Here 11 films that contain tellurium are listed with minimum direct gap, ionisation energy and electron affinity. These values were calculated in Quantum ESPRESSO 7.5 with PBE.

```
crystal            crystal structure                     film  minimum direct gap (eV)  ionisation energy (eV)  electron affinity (eV)
TeO3(100)                       Pnma                    5.3 Å                    0.686                    8.27                    7.58
Zn3TeSeS(010)                     Cm                    4.1 Å                    2.532                    5.77                    3.24
Mg2ZnHgTe4(11-20)                R3m                    4.6 Å                    2.116                    5.56                    3.44
Zn4CdTe4S(100)                  Imm2                    6.5 Å                    1.746                    5.42                    3.68
CuTe2Br(010)                  P2_1/c                    9.6 Å                    0.252                    5.42                    5.19
HgCdTe2(11-20)                   R3m                    9.4 Å                    0.903                    5.16                    4.25
HgTe(10-10)                   P3_121                   14.9 Å                    0.849                    5.15                    4.30
BiSb3Te4Se2(010)                  Cm                    8.4 Å                    1.207                    5.00                    3.97
CdHgTeS(11-20)                     –   8 Å, Te at the surface                    0.715                    4.85                    4.14
GeTe(11-20)                        –  13 Å, Ge at the surface                    0.763                    4.79                    4.11
Sn4PbTe5(110)                 I4/mmm                    9.7 Å                    0.395                    4.25                    3.85
```

Of the crystals in the table, Zn3TeSeS(010) has the largest minimum direct gap, at 2.532 eV. The smallest minimum direct gap belongs to CuTe2Br(010), at 0.252 eV. Crystals with a larger minimum direct gap mostly have a smaller electron affinity. The rule has exceptions. Compare HgCdTe2(11-20) with Sn4PbTe5(110). The minimum direct gap of HgCdTe2(11-20) is larger: 0.903 eV against 0.395 eV. The electron affinity of HgCdTe2(11-20) is larger: 4.25 eV against 3.85 eV. The tendency also fails for HgTe(10-10) and CdHgTeS(11-20). HgTe(10-10) has the larger minimum direct gap, with 0.849 eV compared with 0.715 eV. Its electron affinity of 4.30 eV is nonetheless larger than the value of 4.14 eV for CdHgTeS(11-20). The 3 crystals that contain zinc have a mean minimum direct gap of 2.131 eV. For the others the mean is 0.721 eV.